# Computed density of states near the Fermi level, surface energy, work function and mean nearest-neighbour distance for films that contain tin

Calculated density of states near the Fermi level, surface energy, work function and mean nearest-neighbour distance for 14 films that contain tin follow. Method: PBE, program: unnamed code.

```
crystal           crystal structure    film  DOS within 0.2 eV of the Fermi level (states/eV per atom)  surface energy (J/m²)  work function (eV)  mean nearest-neighbour distance (Å)
Si3SnC2(11-20)                 P3m1   3.5 Å                                                        0.4                  0.541               4.357                                 1.92
PtSn3Te8(10-10)               P-3m1   3.7 Å                                                        0.2                  0.202               4.555                                 2.85
CuAuSn2(010)                   Imm2  16.0 Å                                                        0.5                  0.897               4.421                                 2.67
CoAgSn2(010)                 Pmn2_1   6.9 Å                                                        0.9                  0.578               4.401                                 2.66
CuAuSn4Bi4(100)                  C2  13.2 Å                                                        0.5                  0.335               4.081                                 2.83
LiNi2Sn(110)                Heusler   6.4 Å                                                        0.6                  1.067               4.120                                 2.48
CuPd3Sn4(10-10)               P-3m1  10.7 Å                                                        0.4                  0.819               4.216                                 2.71
CuSn4(110)                     Ccce   5.7 Å                                                        0.4                  0.338               4.246                                 2.72
CdSnTe3(11-20)                  R3m   6.6 Å                                                        0.5                  0.199               4.847                                 2.81
Ni3Sn2(001)                    Pnma   8.2 Å                                                        0.8                  1.097               4.629                                 2.53
ZnNiSn8(100)                   C222  12.9 Å                                                        0.5                  0.508               4.112                                 2.68
IrSn4(110)                     Ccce   5.6 Å                                                        0.5                  0.486               4.257                                 2.67
Si2Ge3Sn6Pb(100)                 C2   6.6 Å                                                        0.4                  0.633               4.595                                 2.71
SnGeSiC(11-20)                  R3m   9.4 Å                                                        0.3                  1.038               4.491                                 2.07
```

As a rule, the mean nearest-neighbour distance is smaller in crystals whose surface energy is higher. CuAuSn2(010) and Si3SnC2(11-20) break the pattern. Surface energy: 0.897 J/m² for CuAuSn2(010), 0.541 J/m² for Si3SnC2(11-20). Mean nearest-neighbour distance: 2.67 Å for CuAuSn2(010), 1.92 Å for Si3SnC2(11-20), so the mean nearest-neighbour distance of CuAuSn2(010) is larger. Surface energy is highest for Ni3Sn2(001), at 1.097 J/m², and lowest for CdSnTe3(11-20), at 0.199 J/m².